# C-axis lattice thermal conductivity at 300 K, volume per atom and formation energy in a set of crystals of space group P3m1

This table collects PET-MAD-S 1.6 results for the c-axis lattice thermal conductivity at 300 K, volume per atom and formation energy of 15 crystals of space group P3m1. I performed the calculations with UPET 0.3.1.

```
crystal      c-axis lattice thermal conductivity at 300 K (W/(m K))  volume per atom (Å³)  formation energy (eV/atom)
ScAlGaN3                                                        9.5                   9.6                      −1.264
GaInN2                                                         70.4                  13.4                      −0.320
B3SbAsP                                                        87.3                  14.4                       0.007
GaIn5N6                                                        39.2                  14.9                      −0.175
ScCuS2                                                          3.6                  18.2                      −1.531
LuCuS2                                                          3.7                  19.4                      −1.587
MgBeSe2                                                        15.0                  21.6                      −1.100
Ga6SbAs3P2                                                     14.0                  22.9                      −0.388
Al2InAsP2                                                      14.4                  23.0                      −0.556
Al2GaSbP2                                                      17.6                  23.1                      −0.486
Al6SbAs3P2                                                     16.4                  23.1                      −0.551
ScAlP2                                                          9.0                  23.4                      −0.881
MgZn3Te2Se2                                                     7.3                  26.7                      −0.802
In6SbAs3P2                                                      8.9                  28.5                      −0.324
AlGa2InSb4                                                      9.8                  30.5                      −0.217
```

In general, the formation energy is higher where the c-axis lattice thermal conductivity at 300 K is higher, although the trend is not strict. Compare MgBeSe2 and In6SbAs3P2. The c-axis lattice thermal conductivity at 300 K of MgBeSe2 is higher (15.0 W/(m K) against 8.9 W/(m K)), but its formation energy is lower (−1.100 eV/atom against −0.324 eV/atom), contrary to the tendency. Likewise, the c-axis lattice thermal conductivity at 300 K of Al2GaSbP2 (17.6 W/(m K)) is higher than that of AlGa2InSb4 (9.8 W/(m K)), while the formation energy of Al2GaSbP2 (−0.486 eV/atom) is lower than that of AlGa2InSb4 (−0.217 eV/atom).